This table gives calculated band gap and mean nearest-neighbour distance for 12 films with (010) faces that contain oxygen. The method is PBE, and the program is VASP 6.6.1.

| crystal | crystal structure | film | band gap (eV) | mean nearest-neighbour distance (Å) |
|---|---|---|---|---|
| Pb2O3(010) | P2_1/c | 8.6 Å | 0.99 | 2.17 |
| Mg2ZnO3(010) | Immm | 8.5 Å | 2.38 | 2.12 |
| Nb3W3Se2O10(010) | – | 11 Å, Se at the surface | 0.00 | 2.06 |
| HfO2(010) | P2_1/c | 10.4 Å | 1.79 | 2.03 |
| YTaO4(010) | P2/c | 11.1 Å | 4.11 | 1.97 |
| MgCu2O3(010) | Pmmn | 19.0 Å | 0.00 | 1.96 |
| TiTaO4(010) | Cmmm | 6.8 Å | 0.00 | 1.96 |
| GeSnO4(010) | P2_12_12 | 7.7 Å | 1.27 | 1.87 |
| TiSiO4(010) | Cmmm | 9.6 Å | 0.58 | 1.84 |
| Ti2N2O(010) | Cmc2_1 | 12.1 Å | 1.89 | 1.83 |
| SiGeO4(010) | Cmmm | 12.4 Å | 2.17 | 1.81 |
| MgBe3O4(010) | Cm | 5.7 Å | 4.05 | 1.62 |

The band gap does not follow the mean nearest-neighbour distance in any clear way within this set. For YTaO4(010) and MgCu2O3(010), the mean nearest-neighbour distances almost match at 1.97 Å and 1.96 Å, yet the band gaps are clearly apart, 4.11 eV against 0.00 eV.